**Computed band gaps for a set of crystals that contain magnesium**

In the table, 8 crystals that contain magnesium are listed together with their band gaps, obtained from PBEsol calculations performed in SIESTA. The geometries were taken from an earlier relaxation with r2SCAN. The column of mean atomic mass is given for reference and follows from the formula alone.

```
crystal        structure  mean atomic mass (u)  band gap (eV)
Mg4ZnO5             C2/m                 24.26            3.6
Mg4ZnO5           I4/mmm                 24.26            2.8
Mg3Zn2O5            R-3m                 28.37            2.9
MgZnO2              C2/m                 30.42            2.3
Mg2Ni       antifluorite                 35.77            0.0
Mg2ZnAs2P4         P-42m                 43.08            0.0
Mg2TaO3             Immm                 46.26            0.0
BaMgC2O6            R-3m                 28.17            4.0
```

An inverse relation between band gap and mean atomic mass is observed: a larger band gap mostly goes with a lower mean atomic mass. Compare BaMgC2O6 and Mg4ZnO5 (I4/mmm): the band gap is larger for BaMgC2O6 (4.0 eV against 2.8 eV), whereas the mean atomic mass of BaMgC2O6 is higher (28.17 u against 24.26 u). This does not follow the tendency.